We used SevenNet 0.13.0 with SevenNet-l3i5 to calculate the elastic constant C12, shear modulus, elastic constant C11 and volume per atom of 19 crystals of three elements. The table shows the values.

| crystal | structure | C12 (GPa) | shear modulus (GPa) | C11 (GPa) | volume per atom (Å³) |
|---|---|---|---|---|---|
| HfTaC2 | P4/mmm | 235.50 | 170.06 | 505 | 11.846 |
| ScAlO3 | cubic perovskite | 151.29 | 111.62 | 353 | 9.707 |
| FeCo6Pt | P4/mmm | 152.86 | 83.17 | 270 | 11.574 |
| MnFe2Ni9 | P-3m1 | 136.84 | 79.71 | 323 | 11.083 |
| Sc3GaO6 | R-3 | 130.76 | 70.57 | 285 | 11.999 |
| Fe2Pd3Pt3 | P4mm | 182.68 | 69.27 | 303 | 14.881 |
| NbWC | R3m | 160.07 | 61.00 | 277 | 13.633 |
| VNiSb | half-Heusler | 86.83 | 42.37 | 199 | 17.134 |
| Ga3AsP2 | P3m1 | 45.26 | 35.98 | 123 | 21.692 |
| CsCaF3 | cubic perovskite | 22.33 | 26.98 | 90 | 19.225 |
| Zn2SeS | P-4m2 | 33.83 | 25.52 | 106 | 21.914 |
| Zn5TeS4 | I-4m2 | 35.64 | 23.82 | 100 | 21.988 |
| Pb3SeS2 | I4/mmm | 50.36 | 18.62 | 80 | 28.103 |
| CaCuH3 | cubic perovskite | 58.33 | 16.97 | 66 | 9.294 |
| CdSn2S3 | P-3m1 | 53.55 | 16.38 | 80 | 23.559 |
| NiIrSi4 | R-3m | 113.87 | 14.69 | 155 | 14.614 |
| Sr5AlHg4 | P4/mmm | 21.54 | 14.23 | 44 | 32.141 |
| V4SeS7 | R3m | 31.36 | 10.02 | 55 | 18.575 |
| BiAsS4 | I4_1/a | 43.34 | 9.15 | 66 | 23.310 |

The highest shear modulus in the table is that of HfTaC2, 170.06 GPa. The lowest is that of BiAsS4, 9.15 GPa. The elastic constant C11 and the shear modulus tend to rise together. Compare NiIrSi4 and CsCaF3. The elastic constant C11 is 155 GPa for NiIrSi4 and 90 GPa for CsCaF3. The shear modulus of NiIrSi4, 14.69 GPa, is nevertheless lower than that of CsCaF3, 26.98 GPa. Crystals that contain sulfur (6 of them) have a mean shear modulus of 17.25 GPa, compared with 61.28 GPa for the others.